This table covers density and mean nearest-neighbour distance for 10 crystals of space group I4/mmm. The numbers come from calculations. They were run in VASP 6.6.1 with r2SCAN. The mean atomic mass is not a calculated result. It follows from the formula.

| crystal | density (g/cm³) | mean nearest-neighbour distance (Å) | mean atomic mass (u) |
|---|---|---|---|
| CdPb3Te4 | 7.77 | 3.15 | 155.55 |
| Al2Sn | 4.79 | 2.87 | 57.56 |
| Ge5Te2S3 | 5.21 | 2.67 | 71.45 |
| TaAl5Pt2 | 9.58 | 2.59 | 88.25 |
| Sr3Ga2S6 | 3.75 | 2.52 | 54.06 |
| LuMn2Si2 | 7.43 | 2.49 | 68.20 |
| Ca3Cu2Cl2O4 | 4.00 | 2.24 | 34.75 |
| Ba4Hf2TiSnO12 | 7.53 | 2.20 | 63.24 |
| TiNb4N5 | 7.73 | 2.15 | 48.95 |
| Y2NiO4 | 5.96 | 2.03 | 42.93 |

- The top value of the mean nearest-neighbour distance belongs to CdPb3Te4: 3.15 Å. The bottom value belongs to Y2NiO4: 2.03 Å.
- A larger mean nearest-neighbour distance mostly goes with a higher mean atomic mass. The link is not strict.
- An exception is Al2Sn compared with TaAl5Pt2. Its mean nearest-neighbour distance is larger: 2.87 Å versus 2.59 Å. Its mean atomic mass is lower: 57.56 u versus 88.25 u.
- The same kind of exception appears with Sr3Ga2S6 and Ba4Hf2TiSnO12. Sr3Ga2S6 has the larger mean nearest-neighbour distance of the two. It has 2.52 Å, and Ba4Hf2TiSnO12 has 2.20 Å. The mean atomic mass of Sr3Ga2S6 is nonetheless lower. Sr3Ga2S6 has 54.06 u, and Ba4Hf2TiSnO12 has 63.24 u.